The table lists lattice parameter b and density for 6 crystals of space group Ima2, calculated with PBEsol in CP2K.

| crystal | b (Å) | density (g/cm³) |
|---|---|---|
| CdHgSeS | 8.50 | 6.46 |
| SiO2 | 8.27 | 1.91 |
| GeSnN2 | 7.84 | 6.31 |
| SrTaP2Cl | 6.95 | 5.29 |
| TaPbP2Cl | 6.79 | 7.09 |
| TaGeP2Cl | 6.46 | 5.54 |

Of all entries, CdHgSeS reaches the largest lattice parameter b (8.50 Å), while TaGeP2Cl has the smallest (6.46 Å). In this set, lattice parameter b shows no clear dependence on density. The 3 crystals that contain tantalum have a mean lattice parameter b of 6.73 Å, the others one of 8.20 Å.